We calculated the density and mean nearest-neighbour distance of 16 crystals of space group Cm. The method was GFN1-xTB. The calculations ran in tblite. Note the difference between the columns. The mean atomic mass follows from the formula, not from the calculations.

```
crystal	density (g/cm³)	mean atomic mass (u)	mean nearest-neighbour distance (Å)
Si4Ge3Sn3	4.4	68.64	2.492
Al3GaInAs3P2	4.1	55.22	2.394
Si7Sn	2.8	39.41	2.429
TiSeS	4.5	52.97	2.383
Si3Ge13	4.5	64.28	2.489
B8PN7	3.4	13.47	1.589
Al5As2P3	2.9	37.77	2.387
Si5GeC4	3.3	26.11	1.898
SiGe7Sn2	5.1	77.39	2.487
Si4Sn	3.3	46.21	2.428
Si9Sn	2.7	37.15	2.422
AlGa3P4	3.4	45.01	2.418
AlGa7As8	4.9	69.65	2.476
GaB5P2N4	2.7	20.15	1.588
In4SbAsP2	5.2	89.74	2.610
W2MoSe3S3	8.2	88.52	2.456
```

In4SbAsP2 has the largest mean nearest-neighbour distance, with 2.610 Å. GaB5P2N4 has the smallest, with 1.588 Å. The mean nearest-neighbour distance and the mean atomic mass tend to rise together. There may be exceptions.

Not every pair follows the trend. For Si7Sn, the mean nearest-neighbour distance is 2.429 Å and the mean atomic mass is 39.41 u. For Al3GaInAs3P2, they are 2.394 Å and 55.22 u. So Si7Sn has the larger mean nearest-neighbour distance but the lower mean atomic mass. Si7Sn (2.429 Å) and W2MoSe3S3 (2.456 Å) are close in mean nearest-neighbour distance. In mean atomic mass they are far apart, at 39.41 u and 88.52 u.